## Calculated maximum atomic spin moment and outward shift of the neighbours of point defects in crystals that contain titanium

For 13 point defects in crystals that contain titanium, I calculated the maximum atomic spin moment and outward shift of the neighbours with PBEsol in the unnamed plane-wave code. The results are in the table below.

| crystal | crystal structure | defect | max. spin moment of an atom (μB) | mean outward shift of neighbours (Å) |
|---|---|---|---|---|
| TiAlO3 | R3c | Ti-on-Al antisite, cell of 40 atoms | 0.611 | 0.15 |
| SrTiO3 | I4/mcm | Sr-on-Ti antisite, cell of 40 atoms | 0.414 | 0.24 |
| Ba2ZrTiO6 | Fm-3m | O vacancy (site 2 of 3), cell of 29 atoms | 0.012 | 0.06 |
| Sr2TiO4 | Immm | Ti vacancy, −0.75% biaxial strain in the (100) plane, cell of 34 atoms | 0.590 | 0.11 |
| HfTi3O8 | C222 | Ti vacancy (site 1 of 2), cell of 35 atoms | 0.731 | 0.23 |
| Ti2NbAlCo8 | Pmm2 | Nb-on-Ti antisite (next to 12 Co, 2 Nb and 2 Ti), cell of 24 atoms | 0.297 | 0.01 |
| MgTiO3 | – | Ti-on-Mg antisite, sheet, cell of 30 atoms | 0.517 | −0.12 |
| TiMnRh2 | Heusler | Mn-on-Rh antisite, cell of 32 atoms | 3.638 | −0.06 |
| Sc2TiSiO7 | Cm | Sc vacancy, cell of 32 atoms | 0.412 | 0.25 |
| TiGeO4 | Cmmm | Ge vacancy, cell of 23 atoms | 0.849 | 0.20 |
| Hf2TiVO8 | P2/m | V-on-Hf antisite, cell of 24 atoms | 0.825 | −0.12 |
| ZrTiO4 | Pmma | Ti vacancy, cell of 47 atoms | 0.735 | 0.26 |
| NaTi2BiO6 | R3 | Bi-on-Ti antisite (6-fold site), cell of 40 atoms | 0.125 | 0.19 |

In the table, the Mn-on-Rh antisite in TiMnRh2 has the largest maximum atomic spin moment and the O vacancy in Ba2ZrTiO6 the smallest maximum atomic spin moment, with values of 3.638 μB and 0.012 μB respectively. As far as this table shows, the outward shift of the neighbours gives no clear indication of the maximum atomic spin moment.